**Crystals that contain cadmium: formation energy and band gap**

Below are PBE results for 17 crystals that contain cadmium. The calculations were run in VASP and give the formation energy and band gap of each crystal.

| crystal | formation energy (eV/atom) | band gap (eV) |
|---|---|---|
| Ca8ZnCdO10 (R-3m) | -2.5886 | 2.569 |
| MgZn2CdS4 (P-42m) | -0.9005 | 1.973 |
| Sc4CdAs4S (R3m) | -0.8451 | 1.406 |
| ZnCd3S4 (P3m1) | -0.6523 | 1.177 |
| MgCd2Se3 (I-4m2) | -0.8295 | 1.075 |
| Zn3CdTe4 (P3m1) | -0.4421 | 0.755 |
| Cd2SiSnN4 (Pc) | -0.1084 | 0.611 |
| Mg2CdPb (Pmm2) | -0.0544 | 0.000 |
| ZnCd2Te3 (P-3m1) | -0.2326 | 0.000 |
| NaCd2 (cubic Laves) | -0.1135 | 0.000 |
| ZnCd (WC type) | 0.0955 | 0.000 |
| Cd5Hg5Se8S2 (Cm) | -0.3968 | 0.000 |
| MnCdTe2 (P312) | -0.1480 | 0.000 |
| CdGe3Te2S2 (P4/mmm) | -0.0958 | 0.000 |
| VCdN2 (R-3m) | -0.0867 | 0.000 |
| CdAg (CsCl type) | -0.0563 | 0.000 |
| Cd4CBr4 (I4/mmm) | -0.1138 | 0.000 |

The formation energy of ZnCd is the highest in this set, at 0.0955 eV/atom. At the other end, Ca8ZnCdO10 has a formation energy of -2.5886 eV/atom. Crystals with a larger band gap tend to have a lower formation energy. The trend is not strict. Compare Cd2SiSnN4 with Cd5Hg5Se8S2. The band gap is 0.611 eV for Cd2SiSnN4 and 0.000 eV for Cd5Hg5Se8S2. The formation energy, however, is -0.1084 eV/atom for Cd2SiSnN4 and -0.3968 eV/atom for Cd5Hg5Se8S2, so that of Cd2SiSnN4 is higher. Some of these crystals exist only on paper. Calculations of this kind do not show whether all of them can be made.